## Computed density of states near the Fermi level and mean nearest-neighbour distance of crystals that contain sulfur

Calculations with PBEsol in GPAW 26.7.0 gave density of states near the Fermi level and mean nearest-neighbour distance for 10 crystals that contain sulfur. The table collects the results. The column of mean atomic mass needs no calculation. The formula fixes it.

| crystal | structure | DOS within 0.2 eV of the Fermi level (states/eV per atom) | mean nearest-neighbour distance (Å) | mean atomic mass (u) |
|---|---|---|---|---|
| Ti2SeS | Imm2 | 0.190 | 2.50 | 51.69 |
| CdHgTeS | P4/mmm | 0.292 | 2.86 | 118.16 |
| GeAs2Te2S2 | I-4m2 | 0.322 | 2.65 | 77.40 |
| Li8S | Immm | 0.344 | 2.49 | 9.73 |
| BiS3 | R3m | 0.534 | 2.56 | 76.29 |
| TlCu2S2 | I4/mmm | 0.545 | 2.51 | 79.12 |
| WS3 | ReO3 type | 0.626 | 2.32 | 70.00 |
| HfWS4 | P-4m2 | 0.696 | 2.48 | 81.76 |
| Cu4TeSeS2 | P3m1 | 0.698 | 2.27 | 65.61 |
| CdCu3S4 | Amm2 | 0.790 | 2.27 | 53.91 |

The mean nearest-neighbour distance hardly separates Ti2SeS (2.50 Å) from HfWS4 (2.48 Å). The density of states near the Fermi level does, at 0.190 states/eV per atom against 0.696 states/eV per atom. The mean nearest-neighbour distance and the density of states near the Fermi level tend to move in opposite directions in this table. One exception is GeAs2Te2S2. Its mean nearest-neighbour distance of 2.65 Å exceeds the 2.50 Å of Ti2SeS. Its density of states near the Fermi level, 0.322 states/eV per atom, is nevertheless higher than the 0.190 states/eV per atom of Ti2SeS. Another departure from the tendency involves TlCu2S2 and Li8S. Of the two, TlCu2S2 has the larger mean nearest-neighbour distance (2.51 Å versus 2.49 Å). Its density of states near the Fermi level is higher, however, with 0.545 states/eV per atom versus 0.344 states/eV per atom for Li8S.